We calculate density of states near the Fermi level and work function for 6 films that contain tin with r2SCAN, using VASP 6.6.1, and list them below. The crystal structures come from an earlier relaxation with LDA.

| crystal | crystal structure | film | DOS within 0.2 eV of the Fermi level (states/eV per atom) | work function (eV) |
|---|---|---|---|---|
| RhSn(001) | P2_13 | 10.2 Å | 0.49 | 4.421 |
| Si2Sn(110) | I4_1/amd | 8.7 Å | 0.48 | 4.784 |
| CuSn(10-10) | NiAs type | 3.5 Å | 0.49 | 4.364 |
| NiSnSb2(11-20) | R3m | 8.3 Å | 0.47 | 4.547 |
| Sc2Ni2Sn(100) | P4/mbm | 7.0 Å | 0.66 | 3.481 |
| Ni3Sn2Sb2(110) | C2/m | 11.3 Å | 0.32 | 4.469 |

At the top in work function stands Si2Sn(110) with 4.784 eV, at the bottom Sc2Ni2Sn(100) with 3.481 eV. A higher density of states near the Fermi level mostly comes with a smaller work function. Compare Si2Sn(110) with Ni3Sn2Sb2(110): the density of states near the Fermi level of Si2Sn(110) is higher at 0.48 states/eV per atom (against 0.32 states/eV per atom), but its work function of 4.784 eV is larger than the 4.469 eV of Ni3Sn2Sb2(110).